Films with (100) faces: surface energy and mean nearest-neighbour distance

This table covers 8 films with (100) faces. For each of them it gives the surface energy and mean nearest-neighbour distance. The values come from PET-MAD-S 1.6 calculations run in UPET.

| crystal | crystal structure | film | surface energy (J/m²) | mean nearest-neighbour distance (Å) |
|---|---|---|---|---|
| Cd3Se2S(100) | Imm2 | 4.3 Å | 0.332 | 2.5035 |
| AuSn4(100) | Ccce | 9.8 Å | 0.496 | 2.7782 |
| Ag3Sn(100) | Pmmn | 9.5 Å | 0.717 | 2.9308 |
| Si2Ge3C(100) | Imm2 | 5.4 Å | 1.071 | 2.1283 |
| Al2CuAu(100) | P2_1/m | 18.6 Å | 1.250 | 2.5059 |
| PtGe(100) | Pnma | 8.6 Å | 1.313 | 2.4683 |
| OsB2(100) | Pmmn | 8.6 Å | 2.713 | 1.8951 |
| Ti2N(100) | rutile | 7.4 Å | 2.911 | 2.0380 |

In most pairs of crystals, the one with the higher surface energy has the smaller mean nearest-neighbour distance. Compare Ag3Sn(100) with Cd3Se2S(100). Ag3Sn(100) has the higher surface energy of the two, 0.717 J/m² against 0.332 J/m². Its mean nearest-neighbour distance is still larger, 2.9308 Å against 2.5035 Å. This pair is an exception.